Table of band gaps for crystals of space group I4/mmm that contain oxygen

I ran PBEsol calculations in CP2K 2026.2 for 16 crystals of space group I4/mmm that contain oxygen and collected their band gaps in the table below. Mean atomic masses are taken from the formulas, not from the calculations. With PBEsol, calculated band gaps usually come out below the measured ones.

| crystal | band gap (eV) | mean atomic mass (u) |
|---|---|---|
| Pb4Sb2O | 0.000 | 155.5 |
| Rb2HgO2 | 2.142 | 80.7 |
| Sn5Se4O | 0.000 | 92.5 |
| La2CuO4 | 0.000 | 57.9 |
| Ba2GeO4 | 2.042 | 58.8 |
| Ca2SiO4 | 4.450 | 24.6 |
| Ba5Se4O | 1.317 | 101.9 |
| Sr5Se4O | 1.813 | 77.0 |
| Sc2SO2 | 1.708 | 30.8 |
| Y2TeO2 | 0.948 | 67.5 |
| Y2Ti2S2O5 | 0.649 | 38.0 |
| NbVGa2Pb4O12 | 0.249 | 65.2 |
| Sr2Ti2P2OF2 | 0.000 | 43.0 |
| Hf3Nb2O10 | 0.000 | 58.8 |
| Sr4Hf3O10 | 3.664 | 61.5 |
| Zr2Hf3O10 | 3.491 | 58.5 |

There is no consistent pattern linking mean atomic mass to band gap among these entries. With values of 58.8 u and 58.5 u, Hf3Nb2O10 and Zr2Hf3O10 are almost equal in mean atomic mass, yet their band gap differs clearly: 0.000 eV against 3.491 eV.